We computed the maximum atomic spin moment and gap between filled and empty levels of 12 antimony-doped crystals with HSE06 in VASP 6.6.1. The values are listed below. The crystal structures used here had been relaxed beforehand with r2SCAN.

| crystal | crystal structure | defect | max. spin moment of an atom (μB) | gap between filled and empty levels (eV) |
|---|---|---|---|---|
| PbTiO3 | P4mm | Sb-doped, cell of 40 atoms | 0.158 | 0.0 |
| BeS | zinc blende | Sb-doped, cell of 54 atoms | 0.431 | 0.0 |
| MgRhF6 | R-3 | Sb-doped, cell of 32 atoms | 0.507 | 0.1 |
| BeCd3S4 | P-43m | Sb-doped, cell of 32 atoms | 0.393 | 0.1 |
| Cu2O | Pn-3m | Sb-doped, cell of 24 atoms | 0.656 | 0.3 |
| La3SO3 | R-3 | Sb-doped, cell of 28 atoms | 0.030 | 0.4 |
| AlN | zinc blende | Sb-doped, cell of 54 atoms | 0.000 | 0.5 |
| K2SnAs2 | Ibam | Sb-doped, cell of 30 atoms | 0.088 | 0.5 |
| SiN2 | Pa-3 | Sb-doped, cell of 24 atoms | 0.296 | 0.8 |
| Si3Ge3N8 | R3 | Sb-doped, cell of 28 atoms | 0.211 | 1.0 |
| SiO2 | P6_322 | Sb-doped, cell of 36 atoms | 0.389 | 1.8 |
| MoBiF6 | R-3 | Sb-doped, cell of 32 atoms | 2.624 | 3.4 |

- Among the crystals in the table, Sb-doped MoBiF6 has the largest maximum atomic spin moment (2.624 μB) and Sb-doped AlN has the smallest maximum atomic spin moment (0.000 μB).
- The gap between filled and empty levels does not follow the maximum atomic spin moment in any obvious way here.
- The maximum atomic spin moment hardly distinguishes Sb-doped BeCd3S4 (0.393 μB) from Sb-doped SiO2 (0.389 μB), but the gap between filled and empty levels does: 0.1 eV against 1.8 eV.